A table of Debye temperature, elastic constant C11 and volume per atom for crystals that contain sulfur

The table lists the Debye temperature, elastic constant C11 and volume per atom of 6 crystals that contain sulfur, which I calculated with vdW-DF-C09 in SIESTA.

| crystal | structure | elastic Debye temperature (K) | C11 (GPa) | volume per atom (Å³) |
|---|---|---|---|---|
| Ca2SO | P4/mmm | 542 | 147 | 18.5 |
| Li2ZnSnS4 | I-42m | 294 | 66 | 21.1 |
| Ag2PbS2 | P-3m1 | 200 | 100 | 21.5 |
| CdPbSeS | R3m | 210 | 87 | 24.3 |
| WS3 | ReO3 type | 350 | 243 | 25.2 |
| Cs2HgS | Heusler | 131 | 30 | 34.0 |

In general, where the elastic constant C11 is higher, the Debye temperature tends to be higher too. This does not hold for Ag2PbS2 and Li2ZnSnS4. With 100 GPa against 66 GPa, Ag2PbS2 has the higher elastic constant C11, yet its Debye temperature is lower: 200 K against 294 K. The elastic constant C11 ranges from 30 GPa for Cs2HgS to 243 GPa for WS3.